A comparison of mean nearest-neighbour distance, Debye temperature and formation energy in crystals that contain tungsten

The table gives calculated values of the mean nearest-neighbour distance, Debye temperature and formation energy for 7 crystals that contain tungsten. The calculations were done in UPET 0.3.1 with PET-OMat-S.

```
crystal   structure  mean nearest-neighbour distance (Å)  elastic Debye temperature (K)  formation energy (eV/atom)
ZrWSiN          R3m                                 2.29                         197.28                      -0.439
TaW       CsCl type                                 2.81                         251.32                      -0.090
NbWSi2         R-3m                                 2.53                         360.74                       0.154
V2Ni9W          R3m                                 2.50                         435.39                      -0.134
TaWCN           P-6                                 2.08                         476.39                      -0.395
W3Si5Ge          Cm                                 2.62                         528.73                      -0.249
Ta2W4C5N         Cm                                 2.21                         586.65                      -0.302
```

There is a general tendency for the formation energy and the mean nearest-neighbour distance to rise together, so a higher formation energy usually comes with a larger mean nearest-neighbour distance. NbWSi2 and TaW go against this tendency. NbWSi2 has the higher formation energy of the two (0.154 eV/atom against -0.090 eV/atom), but its mean nearest-neighbour distance (2.53 Å) is smaller than that of TaW (2.81 Å).